This table holds density of states near the Fermi level, lattice parameter b and volume per atom for 6 crystals of space group Immm that contain platinum. The values come from r2SCAN calculations run in VASP.

\begin{tabular}{lrrr}
\hline
crystal & DOS within 0.2 eV of the Fermi level (states/eV per atom) & b (Å) & volume per atom (Å³) \\
\hline
VPt2 & 0.65 & 3.79 & 14.443 \\
Pt2Mo & 0.59 & 3.96 & 15.148 \\
Sr2CdPt2 & 0.42 & 5.99 & 24.992 \\
PtGe2Te3 & 0.39 & 5.80 & 24.079 \\
Pd2Pt4Si2Ge & 0.28 & 3.96 & 15.818 \\
CoPt2Si6 & 0.15 & 5.73 & 14.674 \\
\hline
\end{tabular}

Of all entries, Sr2CdPt2 has the largest lattice parameter b (5.99 Å) and VPt2 the smallest lattice parameter b (3.79 Å). In most pairs, the crystal with the larger volume per atom also has the larger lattice parameter b. The tendency does not hold for Pd2Pt4Si2Ge and CoPt2Si6. The volume per atom of Pd2Pt4Si2Ge is larger, at 15.818 Å³ against 14.674 Å³, but its lattice parameter b is smaller: 3.96 Å against 5.73 Å. For VPt2 and CoPt2Si6 the volume per atom is almost the same, 14.443 Å³ and 14.674 Å³, but the lattice parameters b differ clearly, at 3.79 Å and 5.73 Å.